### On the density, Fermi velocity and mean nearest-neighbour distance of crystals of space group P4mm

For 12 crystals of space group P4mm, the density, Fermi velocity and mean nearest-neighbour distance were computed with GPAW 26.7.0 using PBE. The values are collected in the table below. Unlike the other columns, the mean atomic mass requires no calculation, since it is fixed by the formula.

```
crystal,density (g/cm³),mean Fermi velocity (×10⁵ m/s),mean atomic mass (u),mean nearest-neighbour distance (Å)
TiCoAuMo,11.01,2.60,99.93,2.6289
CrFeNi2,8.39,2.78,56.31,2.4695
CoNi2Pt,12.56,2.79,92.85,2.5231
ZnFeNiSn,8.56,2.97,74.66,2.5951
TiNbCoRu,8.52,3.01,75.19,2.6400
Mn2ZnPt,10.87,3.04,92.58,2.6410
LiTiNiCu,5.40,3.25,44.26,2.5448
ZrHfZn2,8.93,3.68,100.12,2.8200
TiAlNiRu,7.17,3.85,58.65,2.5824
NiCu2Ag,9.27,4.61,73.41,2.5476
IrRuSiGe,11.83,4.73,98.50,2.5636
TaAlCuAg,10.09,6.18,94.84,2.6734
```

The table shows a general tendency for the density to rise with the mean atomic mass, even if individual crystals depart from it. The tendency is not without exceptions. Thus ZrHfZn2 has a higher mean atomic mass than CoNi2Pt (100.12 u against 92.85 u), yet its density is lower: 8.93 g/cm³ compared with 12.56 g/cm³.

In ZrHfZn2 each atom occupies more space than in CoNi2Pt, at 18.620 Å³ compared with 12.277 Å³. That alone explains why ZrHfZn2 is the less dense crystal, even with its heavier atoms, since density is mean atomic mass divided by volume per atom. Within this set, CoNi2Pt shows the highest density and LiTiNiCu the lowest.